Elastic constant C13 and elastic constant C12 in crystals of space group R-3m that contain carbon, calculated values

This entry gives elastic constant C13 and elastic constant C12 for 17 crystals of space group R-3m that contain carbon. The values come from PET-OMat-S calculations in UPET 0.3.1. The mean atomic mass is given for reference. It follows directly from the formula.

| crystal | mean atomic mass (u) | C13 (GPa) | C12 (GPa) |
|---|---|---|---|
| TiCr4C5 | 31.6 | 167.9 | 155 |
| ScTaC2 | 62.5 | 120.6 | 114 |
| Nb3V2CN4 | 44.9 | 235.6 | 177 |
| Hf5Al2C3 | 98.2 | 74.4 | 76 |
| Ta5C2N3 | 97.1 | 261.5 | 213 |
| HfTi6C7 | 39.3 | 135.8 | 134 |
| ScNbC2 | 40.5 | 121.2 | 108 |
| Ta4Nb3C7 | 77.6 | 212.5 | 176 |
| Sc2Fe17C3 | 48.9 | 67.6 | 89 |
| Ta2SiC | 100.5 | 175.6 | 142 |
| Cr3Al4C6 | 25.8 | 91.1 | 170 |
| Zr3Hf2C5 | 69.1 | 124.1 | 115 |
| Ta2CrC2 | 87.6 | 142.1 | 131 |
| Zr5C2N3 | 52.2 | 141.3 | 129 |
| Mo2SiC | 58.0 | 188.9 | 132 |
| Hf2WMo2C5 | 79.3 | 205.6 | 170 |
| Na6TeC | 34.7 | 4.4 | 13 |

The elastic constant C13 follows the elastic constant C12 in most cases. A higher elastic constant C12 tends to mean a higher elastic constant C13. Compare Cr3Al4C6 with Ta2CrC2. Cr3Al4C6 has the higher elastic constant C12 (170 GPa against 131 GPa), but its elastic constant C13 is lower (91.1 GPa against 142.1 GPa). Crystals that contain nitrogen number 3. On average their elastic constant C12 is 173 GPa. For the remaining crystals it is 123 GPa. For elastic constant C12, the top value is 213 GPa, for Ta5C2N3. The bottom value is 13 GPa, for Na6TeC.